### Calculated minimum direct gaps of crystals that contain phosphorus

Below are 10 crystals that contain phosphorus. Their minimum direct gaps were calculated with HSEsol. The program was the unnamed code. Before these calculations, all structures were relaxed with PBEsol. The mean atomic mass is not a result of the calculations. It follows from the formula.

```
crystal     structure  mean atomic mass (u)  minimum direct gap (eV)
CdSiP2          I-42d                    51                      1.9
LiAsP3HO10         C2                    21                      5.9
NaCdP          P6_3mc                    55                      0.8
B3AsPN           P3m1                    25                      1.1
AlIn4Sb2P3         Cm                    82                      0.5
Zn3P2        P4_2/nmc                    52                      1.1
Si3P4            P31c                    30                      1.4
K4ZnP2           R-3m                    41                      1.7
MgSnP2          I-42d                    51                      2.0
CdSnP2          I-42d                    73                      1.1
```

As a rule, a higher mean atomic mass goes with a smaller minimum direct gap in this table. Compare CdSiP2 with B3AsPN. CdSiP2 has a mean atomic mass of 51 u, B3AsPN one of 25 u. Still, CdSiP2 has a larger minimum direct gap, with 1.9 eV against 1.1 eV. LiAsP3HO10 has the largest minimum direct gap, with 5.9 eV. AlIn4Sb2P3 has the smallest, with 0.5 eV.